Here we look at 10 crystals of four elements. For each one, the effective electron mass and density were calculated with PBEsol, using VASP 6.6.1.

| crystal | electron mass (mₑ) | density (g/cm³) |
|---|---|---|
| Y3ScAl2N6 (Pmmm) | 0.2 | 5.094 |
| La2ScGaO6 (Fm-3m) | 0.6 | 6.615 |
| ZrTi2Pb3O9 (P4/mmm) | 0.7 | 8.220 |
| Na2Mg2SbAs (Pmma) | 0.1 | 3.236 |
| Ba3Ta2ZnO9 (P-3m1) | 0.8 | 8.029 |
| Mg4GeSnO8 (P2/m) | 0.3 | 4.729 |
| BaCaZr2O6 (Cmmm) | 0.5 | 5.401 |
| Ga2InBN4 (Pm) | 0.2 | 6.162 |
| ScAl2GaO6 (R32) | 0.5 | 4.577 |
| MgZn2CdS4 (R3m) | 0.2 | 3.839 |

- The highest density in this table is that of ZrTi2Pb3O9, 8.220 g/cm³, while the lowest is that of Na2Mg2SbAs, 3.236 g/cm³.
- In most cases, a crystal whose density is higher also has a larger effective electron mass.
- Compare Ga2InBN4 with ScAl2GaO6. Although Ga2InBN4 has the higher density of the two (6.162 g/cm³ and 4.577 g/cm³), its effective electron mass of 0.2 mₑ is smaller than the 0.5 mₑ of ScAl2GaO6.
- The mean density is 3.935 g/cm³ for the 3 crystals that contain magnesium, and 6.300 g/cm³ for those that do not.

Calculations of this kind do not tell us whether all of these crystals can actually be made, and some exist only on paper.